Calculated formation energies of crystals of space group R3m

Below are formation energies for 11 crystals of space group R3m, as obtained from calculations with PBE+D3(BJ) in GPAW. Mean atomic mass is given for reference and is fixed by the formula of each crystal.

```
crystal    mean atomic mass (u)  formation energy (eV/atom)
Mg2AsCl                    39.7                      -0.820
MoAsF                      63.3                      -0.817
Mg2AsBr                    50.9                      -0.754
Mg2AsI                     62.6                      -0.663
NiBrCl                     58.0                      -0.653
VTeSe                      85.8                      -0.493
CdSnS3                     65.5                      -0.451
MnZnPCl                    46.7                      -0.325
WTeSe                     130.1                      -0.295
Bi7SbTe12                 155.8                      -0.212
CdSnTeSe                  109.4                      -0.183
```

The highest formation energy in the table belongs to CdSnTeSe (-0.183 eV/atom), the lowest to Mg2AsCl (-0.820 eV/atom). A higher mean atomic mass mostly goes with a higher formation energy in this table. The tendency does not hold for MoAsF compared with MnZnPCl. With mean atomic mass values of 63.3 u and 46.7 u, their formation energies are -0.817 eV/atom and -0.325 eV/atom, so the formation energy of MoAsF is lower. Along the series Mg2AsCl -0.820 eV/atom, Mg2AsBr -0.754 eV/atom, Mg2AsI -0.663 eV/atom, where one element moves down its group, the formation energy rises at each step. The 4 crystals that contain arsenic have a mean formation energy of -0.763 eV/atom. For the others the mean is -0.373 eV/atom.